## Point defects in crystals that contain nitrogen, calculated outward shift of the neighbours, defect formation energy and density of states near the Fermi level

The table lists outward shift of the neighbours, defect formation energy and density of states near the Fermi level for 16 point defects in crystals that contain nitrogen, calculated with PBE in the unnamed code.

\begin{tabular}{lrrrrr}
\hline
crystal & crystal structure & defect & mean outward shift of neighbours (Å) & defect formation energy (eV) & DOS within 0.4 eV of the Fermi level (states/eV per atom) \\
\hline
HfMoN2 & P-6m2 & Mo vacancy, cell of 31 atoms & 0.19 & -0.3 & 0.48 \\
Al2Ga2AsPN2 & P2 & Ga-on-P antisite, cell of 32 atoms & 0.16 & 1.6 & 0.15 \\
In2CN & R-3m & N vacancy, cell of 27 atoms & 0.14 & -0.8 & 0.36 \\
Nb3CN2 & P-6m2 & Nb vacancy (next to 3 C and 3 N), cell of 23 atoms & 0.12 & 4.1 & 0.34 \\
Zr2HfN3 & P2/m & Zr vacancy (site 2 of 3), cell of 23 atoms & 0.08 & 2.4 & 0.27 \\
Ti2AlN3 & C2/m & N vacancy (site 3 of 4), cell of 35 atoms & 0.06 & 2.7 & 0.28 \\
Hf3ZnN & Cmcm & Hf vacancy (14-fold site), cell of 29 atoms & 0.05 & 3.2 & 0.63 \\
TaNbN & P4/nmm & Ta vacancy, cell of 23 atoms & 0.04 & 2.0 & 0.67 \\
TaW2Mo2N5 & P3m1 & W vacancy (site 1 of 2), cell of 39 atoms & 0.04 & -1.7 & 0.40 \\
TiNb3C2N2 & P-6m2 & N vacancy, cell of 31 atoms & 0.03 & 2.0 & 0.43 \\
NbMoN2 & P3m1 & Mo vacancy (site 2 of 2), cell of 31 atoms & 0.03 & 0.8 & 0.36 \\
Zr3CN & R3c & C-on-N antisite, cell of 30 atoms & 0.02 & 1.9 & 0.62 \\
W2MoN3 & P3m1 & W vacancy (site 1 of 4), cell of 47 atoms & 0.01 & 1.2 & 0.62 \\
WMo3N4 & P-3m1 & N vacancy (next to 3 Mo and 3 W), cell of 31 atoms & -0.01 & 1.0 & 0.43 \\
AlW3Mo2N6 & Cm & N vacancy (next to 1 Al, 1 Mo and 4 W), cell of 35 atoms & -0.02 & 1.8 & 0.34 \\
Hf3TiC2N2 & P4mm & C-on-N antisite (next to 5 Hf and 1 Ti), cell of 32 atoms & -0.02 & 1.4 & 0.24 \\
\hline
\end{tabular}

Mean outward shift of the neighbours: 0.01 Å for the 4 crystals that contain tungsten, 0.07 Å for the rest. Across the table, density of states near the Fermi level and outward shift of the neighbours vary without a clear relation.

Each defect is neutral, and its energy assumes exchange of atoms with the pure elements.